# Table: band gaps of crystals that contain scandium

For 10 crystals that contain scandium, the band gaps were calculated with PBEsol using CP2K. The results are tabulated below. Before these runs, the structures had been relaxed using r2SCAN. The mean atomic mass was added from the formula and did not come from the calculations.

```
crystal            band gap (eV)  mean atomic mass (u)
ScGeBiTe4 (I-4m2)          0.000                119.57
ScRh (CsCl type)           0.000                 73.93
KScHf2O6 (Amm2)            3.365                 53.70
Sc2GaB3Sb6 (P3m1)          0.000                 76.89
MgSc2HfO6 (P-3m1)          3.134                 38.87
YScAlN3 (Cm)               0.278                 33.81
ScOs2 (P6_3/mmc)           0.000                141.81
Sc3In2N5 (R3m)             0.997                 43.45
ScGa2InSe6 (Imm2)          0.000                 77.30
ScGa2InO6 (Imm2)           2.224                 39.52
```

The table showed a tendency for the mean atomic mass to be lower in crystals whose band gap was larger. Against this tendency, the mean atomic mass of KScHf2O6 (53.70 u) was higher than that of YScAlN3 (33.81 u), even though KScHf2O6 had the larger band gap (3.365 eV against 0.278 eV). Mean band gap: 2.908 eV for the 3 crystals that contain oxygen, 0.182 eV for the others.